# Table of ionisation energy, electron affinity and minimum direct gap for films that contain lead

Below are 15 films that contain lead. For each, the ionisation energy, electron affinity and minimum direct gap were calculated. The calculations used r2SCAN in VASP 6.6.1. All structures had first been relaxed with PBE.

```
crystal          crystal structure    film  ionisation energy (eV)  electron affinity (eV)  minimum direct gap (eV)
Na6PbO5(100)                  I4mm  11.7 Å                     3.7                   3.457                    0.299
SnPbSeS(11-20)                 R3m   6.4 Å                     4.5                   3.908                    0.958
Pb6SeS5(010)                  C2/m  19.2 Å                     4.5                   3.978                    0.510
SnPb2SeS2(010)                  Cm   6.4 Å                     4.6                   3.842                    0.989
Pb5TeS4(010)                  C2/m   6.5 Å                     4.6                   4.220                    0.532
SnPb4Se5(100)               I4/mmm   8.8 Å                     4.7                   3.582                    1.133
SnPbTeS(010)                    Cm   8.8 Å                     4.7                   3.546                    1.313
GePb3C2(11-20)                P3m1   4.0 Å                     4.8                   4.168                    0.743
Pb5SeS4(100)                  Immm   8.6 Å                     4.8                   3.391                    1.680
PbTe(110)                rock salt   9.3 Å                     5.0                   3.777                    1.275
Sn4PbSe5(100)               I4/mmm   4.3 Å                     5.0                   3.516                    1.639
Pb2O3(010)                  P2_1/c  11.5 Å                     5.3                   4.164                    1.142
MgBe2Pb2S5(100)               C2/m   6.4 Å                     5.6                   4.555                    1.791
PbF2(001)                     Pnma  15.7 Å                     6.8                   1.941                    5.072
PbSb2O6(11-20)               P-31m   5.4 Å                     7.3                   4.279                    3.060
```

In electron affinity, MgBe2Pb2S5(100) leads the table with 4.555 eV. PbF2(001) comes last with 1.941 eV. Knowing the electron affinity of a crystal in this table says little about its ionisation energy. Compare Pb5TeS4(010) and PbSb2O6(11-20). Their electron affinity is close, at 4.220 eV and 4.279 eV. Their ionisation energy is far apart, at 4.6 eV and 7.3 eV.